**Data set: crystals of space group C2/c and their density, mean nearest-neighbour distance, minimum direct gap and formation energy**

The table lists 16 crystals of space group C2/c together with their density, mean nearest-neighbour distance, minimum direct gap and formation energy. All values were calculated with r2SCAN in the unnamed plane-wave code.

| crystal | density (g/cm³) | mean nearest-neighbour distance (Å) | minimum direct gap (eV) | formation energy (eV/atom) |
|---|---|---|---|---|
| Sr3Si2Sb4 | 4.5 | 2.786 | 0.8 | -0.75 |
| AuSbTe | 8.7 | 2.715 | 0.6 | -0.13 |
| Sr3Si2As4 | 4.2 | 2.614 | 1.2 | -1.01 |
| Sr3Si2P4 | 3.3 | 2.521 | 1.4 | -1.04 |
| Ta2Se5 | 7.2 | 2.437 | 0.3 | -0.66 |
| InAuS3 | 6.1 | 2.410 | 0.8 | -0.35 |
| Ta2S5 | 5.7 | 2.300 | 0.8 | -0.95 |
| Nb2S5 | 3.6 | 2.278 | 0.7 | -0.90 |
| ScGaInN3 | 6.7 | 2.165 | 2.2 | -0.69 |
| ScAlGaN3 | 5.2 | 2.067 | 2.7 | -1.20 |
| LaTaO4 | 7.7 | 1.983 | 4.8 | -3.52 |
| ThTi2O6 | 6.4 | 1.958 | 3.8 | -3.62 |
| YNbO4 | 5.5 | 1.952 | 4.3 | -3.47 |
| LiNbO3 | 4.1 | 1.937 | 4.1 | -2.74 |
| MgTeH2O5 | 3.6 | 1.560 | 3.2 | -1.43 |
| MgH2SO5 | 2.6 | 1.373 | 6.4 | -1.80 |

For Sr3Si2Sb4 the mean nearest-neighbour distance is 2.786 Å, the largest value in the table. For MgH2SO5 it is 1.373 Å, the smallest value. Next we compare the minimum direct gap with the mean nearest-neighbour distance. Crystals with a larger minimum direct gap mostly have a smaller mean nearest-neighbour distance. An example against the trend is Sr3Si2Sb4 compared with Ta2Se5. With 0.8 eV against 0.3 eV, Sr3Si2Sb4 has the larger minimum direct gap. Its mean nearest-neighbour distance, however, is larger: 2.786 Å against 2.437 Å. Look at Sr3Si2P4 2.521 Å, Sr3Si2As4 2.614 Å, Sr3Si2Sb4 2.786 Å. The crystals differ only in one element, which descends its group. The mean nearest-neighbour distance increases throughout. The calculations describe the crystals, but not whether they can be made. Some of these crystals have never existed outside of calculations.